### Calculated formation energy, effective electron mass and lattice parameter a of crystals of space group F-43m that contain oxygen

Set out below are the formation energy, effective electron mass and lattice parameter a of 6 crystals of space group F-43m that contain oxygen. Every value was calculated with the unnamed code, using r2SCAN.

<table>
<tr><th>crystal</th><th>formation energy (eV/atom)</th><th>electron mass (mₑ)</th><th>a (Å)</th></tr>
<tr><td>BaCaScTaO6</td><td>-3.4225</td><td>0.6</td><td>8.13</td></tr>
<tr><td>BaSrHfSnO6</td><td>-3.0610</td><td>0.4</td><td>8.24</td></tr>
<tr><td>KNaTaAsO6</td><td>-2.1823</td><td>0.4</td><td>7.62</td></tr>
<tr><td>SiSn6O8</td><td>-1.6725</td><td>0.5</td><td>10.36</td></tr>
<tr><td>SiPb6O8</td><td>-1.6092</td><td>0.5</td><td>10.64</td></tr>
<tr><td>SiGe6O8</td><td>-1.5260</td><td>0.6</td><td>9.88</td></tr>
</table>

There is a general tendency for the formation energy to be higher in those crystals whose lattice parameter a is larger. The tendency does not hold for BaCaScTaO6 and KNaTaAsO6. Although the lattice parameter a of BaCaScTaO6 is larger (8.13 Å as against 7.62 Å), its formation energy of -3.4225 eV/atom is lower than the -2.1823 eV/atom of KNaTaAsO6.